**Table of minimum direct gap and electron affinity for sheets that contain tellurium**

This section reports the minimum direct gap and electron affinity of 8 sheets that contain tellurium. The values were calculated with CP2K, using optB88-vdW. These calculations start from structures relaxed with a different method, PBE+D3(BJ).

```
crystal           form  minimum direct gap (eV)  electron affinity (eV)
WMoTe4    single layer                     1.17                    3.02
GaTe          2 layers                     1.03                    3.55
MoTeSe    single layer                     1.35                    3.75
As2Te3    single layer                     0.91                    4.09
GaInTeSe  single layer                     1.24                    4.39
BiSbTe2S  single layer                     1.22                    4.41
CdMoTeO6      2 layers                     3.18                    5.18
MoTeS         2 layers                     1.42                    5.21
```

The electron affinities roughly follow the minimum direct gaps, with the larger electron affinities found mostly among the crystals of larger minimum direct gap. This does not hold for WMoTe4 compared with As2Te3. With a larger minimum direct gap, 1.17 eV versus 0.91 eV, WMoTe4 nonetheless has a smaller electron affinity, 3.02 eV versus 4.09 eV. The smallest electron affinity was calculated for WMoTe4, 3.02 eV, whereas MoTeS reaches the largest electron affinity in the set, 5.21 eV.